# Exercise: maximum shift of a host atom and defect formation energy for a set of phosphorus vacancies

The table below lists the maximum shift of a host atom and defect formation energy of 13 phosphorus vacancies, all calculated with PET-MAD-S 1.6 in UPET.

\begin{tabular}{lrrrr}
\hline
crystal & crystal structure & defect & max. shift of a host atom (Å) & defect formation energy (eV) \\
\hline
Ta2WMoP4 & Amm2 & P vacancy (next to 1 Mo, 4 Ta and 1 W), cell of 23 atoms & 0.072 & 3.25 \\
Ga2AsP & R3m & P vacancy, cell of 27 atoms & 0.578 & 3.74 \\
In4SbAs2P & R3m & P vacancy, cell of 31 atoms & 0.633 & 2.69 \\
Ca3Zn2Cu2P4 & P-3m1 & P vacancy (3-fold site), cell of 32 atoms & 0.063 & 4.14 \\
Ga5AsP4 & Cm & P vacancy (site 4 of 4), cell of 29 atoms & 0.454 & 3.64 \\
Ga3Sb2P & P3m1 & P vacancy, cell of 23 atoms & 2.299 & 2.63 \\
Ca2Cu6P5 & I4/mmm & P vacancy (site 3 of 3), cell of 25 atoms & 0.205 & 1.52 \\
Al5GaP6 & Pm & P vacancy (site 6 of 6), cell of 23 atoms & 0.485 & 4.29 \\
CuSi2P3 & P3m1 & P vacancy (next to 1 Cu and 3 Si), cell of 23 atoms & 0.406 & 1.19 \\
SnP & rock salt & P vacancy, cell of 31 atoms & 0.042 & 1.07 \\
AlAuPt10P2 & Pmmm & P vacancy, cell of 27 atoms & 0.143 & 2.89 \\
NiMoP2 & P6\_3/mmc & P vacancy, cell of 31 atoms & 0.165 & 1.97 \\
In3AsP2 & P-3m1 & P vacancy, cell of 23 atoms & 0.171 & 0.21 \\
\hline
\end{tabular}

The defect formation energy is highest for the P vacancy in Al5GaP6 (4.29 eV) and lowest for the P vacancy in In3AsP2 (0.21 eV). No clear tendency links the maximum shifts of a host atom to the defect formation energies of these crystals. The 4 crystals that contain gallium have a mean defect formation energy of 3.58 eV, while the others average 2.10 eV. The defects are neutral, and their energies are for atoms exchanged with the pure elements.